Here are 11 crystals that contain hafnium. For each one we give the formation energy, volume per atom and minimum direct gap, calculated with AM05 in SIESTA.

```
crystal      structure  formation energy (eV/atom)  volume per atom (Å³)  minimum direct gap (eV)
ZrHfTiSiSe8        I-4                     -0.8974                22.083                     0.22
HfGeO4         P-42_1m                     -2.5472                11.087                     2.17
HfNb2GeO8           Cm                     -2.5584                13.976                     1.50
HfGe3F10          Pmmm                     -2.6212                11.865                     2.92
HfSiO4           P-4m2                     -2.6831                 9.906                     2.13
Sr2ZrHfS2O4       I4/m                     -2.8058                16.963                     2.38
Ba2ZrHfO6       P4/mmm                     -3.4651                14.574                     3.40
ZrHfO4           P-4m2                     -3.5295                11.060                     4.25
BaSr2Hf3O9       P-3m1                     -3.5405                14.005                     3.81
ZrHfO4            P2_1                     -3.5450                11.134                     4.10
HfO2          I4_1/amd                     -3.5495                13.900                     4.59
```

The formation energy spans a range from -3.5495 eV/atom for HfO2 to -0.8974 eV/atom for ZrHfTiSiSe8. Crystals with a larger minimum direct gap tend to have a lower formation energy. HfGeO4 and HfNb2GeO8 break the pattern. HfGeO4 has the larger minimum direct gap, at 2.17 eV against 1.50 eV. Its formation energy, -2.5472 eV/atom, is higher than the -2.5584 eV/atom of HfNb2GeO8.